Results for crystals that contain aluminium: transverse speed of sound and Poisson's ratio

The values below are transverse speed of sound and Poisson's ratio of 13 crystals that contain aluminium, computed with PBEsol as implemented in VASP 6.6.1.

```
crystal       structure  transverse speed of sound (km/s)  Poisson's ratio
AlInCdO4            R3m                              2.53            0.388
AlCuAg             Imm2                              2.20            0.367
AlCuRh             Pmmm                              2.80            0.330
Al2InNi3          P-3m1                              2.87            0.326
HfAlAu     half-Heusler                              2.39            0.298
AlGaInN3           Imm2                              3.86            0.288
ThAl8Cu4         I4/mmm                              3.08            0.287
YAl2InN4           C2/m                              4.50            0.250
AlIn2N3            Immm                              4.03            0.250
YSc2AlN4           Cmmm                              5.27            0.231
LaMg2Al3         P6/mmm                              3.41            0.224
ScAl2GaN4          P2/m                              5.74            0.218
BaAl2       cubic Laves                              2.80            0.209
```

In this table, the Poisson's ratio tends to fall as the transverse speed of sound rises. Compare AlGaInN3 and BaAl2: the transverse speed of sound is 3.86 km/s for AlGaInN3 and 2.80 km/s for BaAl2, yet the Poisson's ratio of AlGaInN3, 0.288, is higher than that of BaAl2, 0.209. Of all entries, ScAl2GaN4 has the highest transverse speed of sound, 5.74 km/s, and AlCuAg the lowest, 2.20 km/s. For the 5 crystals that contain nitrogen, the mean transverse speed of sound comes to 4.68 km/s. The remaining crystals average 2.76 km/s.

The results say nothing about whether all of these crystals can be made, and some of them exist only on paper.